## Crystals of three elements, with density of states near the Fermi level and mean nearest-neighbour distance

For each of 9 crystals of three elements, density of states near the Fermi level and mean nearest-neighbour distance are given. These were obtained with PBEsol, run in VASP 6.6.1.

| crystal | DOS within 0.2 eV of the Fermi level (states/eV per atom) | mean nearest-neighbour distance (Å) |
|---|---|---|
| RbNdTe2 (R-3m) | 1.678 | 3.2660 |
| NiAu2Sn (Heusler) | 0.573 | 2.7772 |
| SrCd2Si2 (I4/mmm) | 0.308 | 2.7104 |
| Ga2PdPt (P4/mmm) | 0.349 | 2.6636 |
| Al4Pt3Ir (Pm) | 0.330 | 2.5199 |
| Ga3Sb2P5 (R3m) | 0.277 | 2.4306 |
| Si4SnC (Imm2) | 0.243 | 2.2005 |
| HfMo2N3 (Immm) | 0.455 | 2.1301 |
| InB2P3 (Imm2) | 0.057 | 2.0662 |

Of all entries, RbNdTe2 has the largest mean nearest-neighbour distance (3.2660 Å) and InB2P3 the smallest (2.0662 Å). A tendency is seen: as the mean nearest-neighbour distance rises, the density of states near the Fermi level mostly rises with it. Compare SrCd2Si2 (mean nearest-neighbour distance 2.7104 Å, density of states near the Fermi level 0.308 states/eV per atom) with HfMo2N3 (mean nearest-neighbour distance 2.1301 Å, density of states near the Fermi level 0.455 states/eV per atom). SrCd2Si2 has the larger mean nearest-neighbour distance, yet the lower density of states near the Fermi level.